The table lists the density and volume per atom of 9 crystals of space group P-43m, as calculated with PBE in the unnamed code. The mean atomic mass is included for reference and follows from the formula rather than from the calculations.

| crystal | mean atomic mass (u) | density (g/cm³) | volume per atom (Å³) |
|---|---|---|---|
| B4C3 | 11.3 | 2.3 | 8.17 |
| Al3BP4 | 27.0 | 2.4 | 18.36 |
| YAl3N4 | 28.2 | 3.8 | 12.42 |
| CaGe4N | 57.4 | 3.8 | 25.07 |
| Al3BAs4 | 48.9 | 3.9 | 20.90 |
| Si4Se3 | 49.9 | 4.2 | 19.96 |
| Al3BSb4 | 72.3 | 4.5 | 26.95 |
| Ga4As3P | 66.8 | 4.8 | 22.94 |
| HgTe | 164.1 | 9.4 | 29.11 |

Where the volume per atom is larger, the mean atomic mass is mostly higher too. An exception is found in Al3BP4 and YAl3N4: the volume per atom of Al3BP4 is larger (18.36 Å³ against 12.42 Å³), yet its mean atomic mass is lower (27.0 u against 28.2 u).

The volume per atom is seen to rise at every step of the series Al3BP4 18.36 Å³, Al3BAs4 20.90 Å³, Al3BSb4 26.95 Å³, in which a single element is replaced by the next one down its group. For HgTe a volume per atom of 29.11 Å³ was obtained, the largest in the set, and for B4C3 one of 8.17 Å³, the smallest.

It is known that PBE usually gives volumes slightly larger than measured, which leads to densities that are slightly too low.